This table holds calculated work function and density of states near the Fermi level for 10 films with (100) faces. The calculations used r2SCAN+rVV10 as implemented in VASP 6.6.1. Geometries come from an earlier relaxation with PBEsol.

| crystal | crystal structure | film | work function (eV) | DOS within 0.2 eV of the Fermi level (states/eV per atom) |
|---|---|---|---|---|
| TiPdSi2(100) | Pmn2_1 | 5.9 Å | 4.66 | 0.61 |
| Ga5W2(100) | P4/mbm | 4.5 Å | 4.52 | 0.34 |
| TiNiSi2(100) | Pmn2_1 | 7.6 Å | 4.39 | 0.42 |
| Pd2SiGe(100) | P2_1 | 4.9 Å | 4.58 | 0.30 |
| HfTiSi2(100) | – | 7 Å, Hf at the surface | 3.70 | 0.45 |
| LaIrSi3(100) | I4mm | 8.5 Å | 4.15 | 0.45 |
| Cu2As(100) | P4/nmm | 7.5 Å | 5.01 | 0.50 |
| OsO2(100) | rutile | 8.9 Å | 5.50 | 0.42 |
| TaVN2(100) | Imm2 | 8.5 Å | 4.51 | 0.62 |
| Al2Ni(100) | – | 8 Å, Al at the surface | 4.70 | 0.30 |

No trend links the work function to the density of states near the Fermi level among the listed crystals. Ga5W2(100) (4.52 eV) and TaVN2(100) (4.51 eV) match in work function. Their density of states near the Fermi level differs: 0.34 states/eV per atom for Ga5W2(100), 0.62 states/eV per atom for TaVN2(100).